**Table of shear modulus, bulk modulus and elastic constant C44 for crystals of four elements**

Here are 14 crystals of four elements with their shear modulus, bulk modulus and elastic constant C44, calculated with SevenNet-0 using SevenNet 0.13.0.

| crystal | structure | shear modulus (GPa) | bulk modulus (GPa) | C44 (GPa) |
|---|---|---|---|---|
| SrCaGe2O6 | P4/mmm | 108.50 | 166.70 | 121.5 |
| Ti3Ta3Si2C4 | P3m1 | 84.74 | 205.59 | 105.5 |
| Hf3Mo3C2N4 | P-3m1 | 86.30 | 247.86 | 76.5 |
| Ca2TiRuO6 | Fm-3m | 67.65 | 170.48 | 58.6 |
| Zr4AlGaC2 | P-6m2 | 43.51 | 119.52 | 46.5 |
| AlBSbN | P3m1 | 34.04 | 79.82 | 32.2 |
| Zn2GaAgS4 | I-42m | 23.63 | 63.54 | 32.2 |
| Al4Ni2RhRu | R-3m | 37.66 | 180.30 | 32.0 |
| BaCo2AsP | I4mm | 27.63 | 75.37 | 31.0 |
| AlGaCdS4 | I-4 | 19.30 | 34.88 | 28.1 |
| Ga5Sb2As2P | R3m | 18.54 | 48.34 | 14.2 |
| CaHgC2O6 | R-3 | 14.08 | 76.18 | 12.6 |
| MgCdSeS | P3m1 | 13.54 | 44.75 | 12.5 |
| In2Au3SnBi3 | P3m1 | 7.24 | 53.22 | 8.3 |

The highest shear modulus belongs to SrCaGe2O6 (108.50 GPa), while In2Au3SnBi3 has the lowest (7.24 GPa). Where the elastic constant C44 is higher, the shear modulus tends to be higher too. Compare Zn2GaAgS4 with Al4Ni2RhRu. The elastic constant C44 of Zn2GaAgS4 is higher (32.2 GPa against 32.0 GPa), and still its shear modulus of 23.63 GPa is lower than that of Al4Ni2RhRu, which is 37.66 GPa.